# Calculated values of electron affinity, ionisation energy, surface energy and band gap for films with (010) faces that contain oxygen

We calculated the electron affinity, ionisation energy, surface energy and band gap of 8 films with (010) faces that contain oxygen with PBE, using GPAW, and collect the results in the table below.

| crystal | crystal structure | film | electron affinity (eV) | ionisation energy (eV) | surface energy (J/m²) | band gap (eV) |
|---|---|---|---|---|---|---|
| TiSiO4(010) | Cmmm | 9.6 Å | 6.72 | 7.341 | 1.1 | 0.62 |
| MgZn2CdO4(010) | Cm | 8.4 Å | 4.54 | 5.833 | 1.0 | 1.29 |
| NbAlO4(010) | Cmmm | 13.2 Å | 5.37 | 7.048 | 0.3 | 1.68 |
| HfGeO4(010) | Cmmm | 6.7 Å | 5.48 | 7.447 | 0.9 | 1.97 |
| Mg2ZnO3(010) | Immm | 8.5 Å | 2.64 | 5.054 | 0.8 | 2.41 |
| Sr2HfO4(010) | Pbam | 15.5 Å | 1.44 | 4.303 | 1.1 | 2.86 |
| NaAlO2(010) | Pna2_1 | 10.6 Å | 2.62 | 5.655 | 1.4 | 3.03 |
| HfO2(010) | Pca2_1 | 5.0 Å | 3.68 | 7.171 | 1.6 | 3.49 |

The electron affinity ranges from 1.44 eV for Sr2HfO4(010) to 6.72 eV for TiSiO4(010). A larger electron affinity is, for most of the crystals, accompanied by a higher ionisation energy. For TiSiO4(010) and HfGeO4(010) the trend is reversed: TiSiO4(010) has the larger electron affinity of the two (6.72 eV against 5.48 eV), while its ionisation energy is lower (7.341 eV against 7.447 eV).